Calculated density of states near the Fermi level, substitution energy, distance to the site's neighbours and change in volume per atom of point defects in crystals that contain niobium

We calculated the density of states near the Fermi level, substitution energy, distance to the site's neighbours and change in volume per atom of 13 point defects in crystals that contain niobium using PBEsol as implemented in VASP, and the results are collected in the following table.

```
crystal	crystal structure	defect	DOS within 0.4 eV of the Fermi level (states/eV per atom)	substitution energy (eV)	mean distance to neighbours (Å)	change in volume (%)
Ta2NbN3	P3	Mo-doped, cell of 36 atoms	0.17	1.6	2.014	-0.283
TaNbC	P3m1	W-doped, cell of 27 atoms	0.35	0.6	2.141	-0.682
NbW2CN2	P-6m2	Ta-doped, −2.4% biaxial strain in the (0001) plane, cell of 24 atoms	0.22	-1.5	2.180	0.007
NbMoN2	P-3m1	Mn-doped, cell of 32 atoms	0.37	-0.5	2.207	-0.304
TaNbC2	R-3m	O-doped, cell of 28 atoms	0.34	-2.8	2.346	0.302
NbPt4MoSi6	Pm	Co-doped, cell of 24 atoms	0.29	1.0	2.349	-1.428
Ta3NbC3	R3m	P-doped, cell of 28 atoms	0.38	2.0	2.357	2.783
Ta2NbC3	P-3m1	P-doped, cell of 24 atoms	0.34	1.6	2.408	3.697
NbMoAs2	P-3m1	Ge-doped, cell of 32 atoms	0.46	0.4	2.599	-0.045
NbCu	NiAs type	Sc-doped, cell of 32 atoms	0.87	-1.1	2.621	0.709
TiNbAl5Cu	P4/mmm	Ta-doped, cell of 32 atoms	0.70	0.3	2.829	-0.051
Nb3Al	Pm-3n	Sn-doped, cell of 32 atoms	1.24	-0.1	2.939	0.940
NbW2	cubic Laves	Na-doped, cell of 24 atoms	0.73	2.7	3.120	0.407
```

Across the table, the distance to the site's neighbours generally follows the density of states near the Fermi level: where the density of states near the Fermi level is higher, the distance to the site's neighbours is usually larger too. This trend does not hold for every pair, however. Of W-doped TaNbC and Co-doped NbPt4MoSi6, W-doped TaNbC has the higher density of states near the Fermi level (0.35 states/eV per atom against 0.29 states/eV per atom), yet its distance to the site's neighbours (2.141 Å) is smaller than that of Co-doped NbPt4MoSi6 (2.349 Å). An additional exception appears for Mn-doped NbMoN2 and P-doped Ta2NbC3, where the higher density of states near the Fermi level belongs to Mn-doped NbMoN2 (0.37 states/eV per atom, as opposed to 0.34 states/eV per atom) even though the distance to the site's neighbours of Mn-doped NbMoN2 is smaller (2.207 Å compared with 2.408 Å). Of all entries, Sn-doped Nb3Al shows the highest density of states near the Fermi level, 1.24 states/eV per atom, and Mo-doped Ta2NbN3 the lowest, 0.17 states/eV per atom.

The defects considered here are neutral, with energies given for atoms exchanged with the pure elements.